Crystals that contain gallium: formation energy, volume per atom and isotopically pure lattice thermal conductivity at 300 K

In this experiment 8 crystals that contain gallium were calculated with PET-OMat-S in UPET 0.3.1, and their formation energy, volume per atom and isotopically pure lattice thermal conductivity at 300 K are set out below. The column of mean atomic mass derives from the formula alone, not from the calculations.

| crystal | structure | formation energy (eV/atom) | volume per atom (Å³) | lattice thermal conductivity at 300 K, single isotopes (W/(m K)) | mean atomic mass (u) |
|---|---|---|---|---|---|
| AlGaIn2N4 | I-4 | -0.45 | 13.412 | 48.3 | 47.80 |
| AlGa2InAs4 | I-42m | -0.33 | 25.101 | 16.6 | 72.62 |
| Ga3P2N | Imm2 | -0.33 | 17.411 | 38.7 | 47.52 |
| GaCuHg2Te4 | I-4 | -0.22 | 32.232 | 1.3 | 130.61 |
| Ga3Sb2P | Imm2 | -0.20 | 26.655 | 16.0 | 80.61 |
| GaSb | R-3m | -0.07 | 30.444 | 13.7 | 95.74 |
| AlGaBi2 | R3m | 0.08 | 33.766 | 10.9 | 128.67 |
| AlGaBi2 | I-42d | 0.08 | 33.786 | 12.7 | 128.67 |

The isotopically pure lattice thermal conductivity at 300 K and the mean atomic mass broadly run against each other: crystals whose isotopically pure lattice thermal conductivity at 300 K is higher mostly have a lower mean atomic mass. An exception is AlGaIn2N4: its isotopically pure lattice thermal conductivity at 300 K is higher than that of Ga3P2N (48.3 W/(m K) against 38.7 W/(m K)), yet its mean atomic mass is higher (47.80 u against 47.52 u). No crystal in the table exceeds AlGaIn2N4 in isotopically pure lattice thermal conductivity at 300 K (48.3 W/(m K)), and none falls below GaCuHg2Te4 (1.3 W/(m K)).